# A table of maximum atomic spin moment and volume per atom for crystals that contain rubidium

Here we present maximum atomic spin moment and volume per atom for 9 crystals that contain rubidium, all calculated with r2SCAN in VASP.

```
crystal                    max. spin moment of an atom (μB)  volume per atom (Å³)
Rb4MoS4 (P-43m)                                         1.5                 33.06
Rb2ZnCuCl6 (P-3m1)                                      0.6                 25.23
RbCuCl3 (P6_3/mmc)                                      0.6                 24.54
RbCr5S8 (C2/m)                                          3.1                 19.04
RbV2O5 (Pmmn)                                           0.6                 15.50
Rb2NaCoF6 (Fm-3m)                                       3.2                 14.70
RbFeF3 (cubic perovskite)                               3.7                 14.31
RbNiF3 (cubic perovskite)                               1.7                 13.37
RbMnH3 (cubic perovskite)                               4.3                 13.31
```

Crystals with a larger maximum atomic spin moment tend to have a smaller volume per atom. Rb4MoS4 and RbCuCl3 go against this trend: Rb4MoS4 has the larger maximum atomic spin moment of the two (1.5 μB against 0.6 μB), yet its volume per atom is larger (33.06 Å³ against 24.54 Å³). Rb2NaCoF6 and RbNiF3 do not follow the tendency either, since Rb2NaCoF6 has the larger maximum atomic spin moment (3.2 μB vs. 1.7 μB) while its volume per atom is larger than that of RbNiF3 (14.70 Å³ vs. 13.37 Å³). On average, the volume per atom is 14.13 Å³ for the 3 crystals that contain fluorine and 21.78 Å³ for the others.